## Density of states near the Fermi level, mean nearest-neighbour distance, surface energy and work function of films with (10-10) faces

The density of states near the Fermi level, mean nearest-neighbour distance, surface energy and work function given here for 11 films with (10-10) faces are calculated values, obtained with r2SCAN+rVV10 in the unnamed plane-wave code.

```
crystal          crystal structure    film  DOS within 0.2 eV of the Fermi level (states/eV per atom)  mean nearest-neighbour distance (Å)  surface energy (J/m²)  work function (eV)
CoS(10-10)               NiAs type   8.6 Å                                                      0.822                               2.2334                    1.0                5.34
CoRe3(10-10)              P6_3/mmc   9.2 Å                                                      0.827                               2.5882                    3.8                4.82
Cu3Ge(10-10)              P6_3/mmc  13.6 Å                                                      0.327                               2.5266                    1.4                4.75
Ni2Cu7(10-10)                P-31m  11.2 Å                                                      0.636                               2.4393                    2.4                4.56
AlNi(10-10)                   R-3m   8.7 Å                                                      0.561                               2.3760                    1.8                4.51
Nb2Al3Cu(10-10)           P6_3/mmc  13.3 Å                                                      0.434                               2.5999                    2.5                4.26
Ti3Al2Mo(10-10)              P-3m1  11.6 Å                                                      0.647                               2.6682                    2.6                4.05
MgGa3Ni4(10-10)               R-3m   3.6 Å                                                      0.541                               2.3620                    1.8                4.00
NbN(10-10)               NiAs type   7.8 Å                                                      0.402                               2.1535                    2.8                3.82
Y(10-10)                       hcp  18.7 Å                                                      1.772                               3.5068                    1.1                3.46
MgSc2N(10-10)             P6_3/mmc  11.1 Å                                                      0.828                               2.3993                    1.6                3.21
```

The highest surface energy in the table is found for CoRe3(10-10) (3.8 J/m²), the lowest for CoS(10-10) (1.0 J/m²). No clear relation between the surface energy and the density of states near the Fermi level is apparent in this table.